The table below gives the Fermi velocity and net spin moment per atom of 9 crystals that contain manganese, all calculated with LDA in FLEUR. For the geometries, I used structures that had been relaxed with PBEsol beforehand.

| crystal | structure | mean Fermi velocity (×10⁵ m/s) | net moment per atom (μB) |
|---|---|---|---|
| MnB2 | P6/mmm | 4.7 | 0.54 |
| MnGaNi2 | I4/mmm | 3.1 | 0.96 |
| MnAg2Sn | Heusler | 6.4 | 1.00 |
| MnSi | zinc blende | 3.8 | 1.11 |
| Mn3Si | Cu3Au type | 2.1 | 1.12 |
| MnFe | CsCl type | 2.8 | 1.45 |
| MnFeNiPt | P4mm | 2.7 | 1.70 |
| LiMn | CsCl type | 2.3 | 1.77 |
| MnTe | zinc blende | 2.3 | 2.37 |

There is a general tendency for the net spin moment per atom to be smaller where the Fermi velocity is higher. There are exceptions, such as MnFeNiPt compared with Mn3Si. The Fermi velocity is higher for MnFeNiPt, at 2.7 ×10⁵ m/s rather than 2.1 ×10⁵ m/s, and yet the net spin moment per atom is larger, at 1.70 μB rather than 1.12 μB. The net spin moment per atom ranges from 0.54 μB for MnB2 up to 2.37 μB for MnTe.